For each of 8 crystals of space group P3m1, the table gives Poisson's ratio, isotopically pure lattice thermal conductivity at 300 K and elastic constant C12. Values are results of PBEsol calculations carried out with the unnamed code.

```json
[
  {"crystal": "ZnCdO2", "Poisson's ratio": 0.4051, "lattice thermal conductivity at 300 K, single isotopes (W/(m K))": 5.7, "C12 (GPa)": 93},
  {"crystal": "Al6SbP5", "Poisson's ratio": 0.2826, "lattice thermal conductivity at 300 K, single isotopes (W/(m K))": 24.6, "C12 (GPa)": 55},
  {"crystal": "MgZn3Se4", "Poisson's ratio": 0.3275, "lattice thermal conductivity at 300 K, single isotopes (W/(m K))": 11.7, "C12 (GPa)": 46},
  {"crystal": "GaB2SbAs2", "Poisson's ratio": 0.2072, "lattice thermal conductivity at 300 K, single isotopes (W/(m K))": 48.1, "C12 (GPa)": 45},
  {"crystal": "Zn3TeS2", "Poisson's ratio": 0.3021, "lattice thermal conductivity at 300 K, single isotopes (W/(m K))": 10.5, "C12 (GPa)": 43},
  {"crystal": "Cd6Te3Se2S", "Poisson's ratio": 0.3642, "lattice thermal conductivity at 300 K, single isotopes (W/(m K))": 3.1, "C12 (GPa)": 39},
  {"crystal": "BeCd5Te4Se2", "Poisson's ratio": 0.3485, "lattice thermal conductivity at 300 K, single isotopes (W/(m K))": 3.2, "C12 (GPa)": 36},
  {"crystal": "Zn2Cd2Te3Se", "Poisson's ratio": 0.3381, "lattice thermal conductivity at 300 K, single isotopes (W/(m K))": 2.4, "C12 (GPa)": 35}
]
```

A higher elastic constant C12 mostly goes with a higher isotopically pure lattice thermal conductivity at 300 K in this set. The tendency does not hold for ZnCdO2 compared with GaB2SbAs2. With a higher elastic constant C12 (93 GPa, against 45 GPa for GaB2SbAs2), ZnCdO2 has a lower isotopically pure lattice thermal conductivity at 300 K, 5.7 W/(m K) against 48.1 W/(m K). At the upper end of the elastic constant C12 range is ZnCdO2 with 93 GPa. At the lower end is Zn2Cd2Te3Se with 35 GPa. Splitting the table by whether the crystals contain tellurium gives mean elastic constants C12 of 38 GPa for those 4 crystals and 60 GPa for the others.